This table covers 9 crystals of space group R3m that contain selenium. The columns give shear modulus, effective hole mass and Poisson's ratio, calculated with r2SCAN using the unnamed code.

```
crystal    shear modulus (GPa)  hole mass (mₑ)  Poisson's ratio
MnInAsSe                  21.3           0.127             0.33
MgInAsSe                  22.5           0.183             0.31
ZnAlSbSe                  30.3           0.224             0.27
Zn2TeSe                   27.1           0.244             0.29
ZnAlPSe                   40.9           0.334             0.28
ZnSe                      29.7           0.337             0.30
ZnBe3SeS3                 52.8           0.458             0.24
Be3CdSeS3                 42.2           0.514             0.27
Sn4TeSeS6                 26.0           0.933             0.24
```

As a tendency, a higher Poisson's ratio goes with a smaller effective hole mass. The tendency does not hold for ZnSe and ZnAlSbSe. ZnSe has a higher Poisson's ratio (0.30 vs. 0.27). Its effective hole mass is nonetheless larger (0.337 mₑ vs. 0.224 mₑ).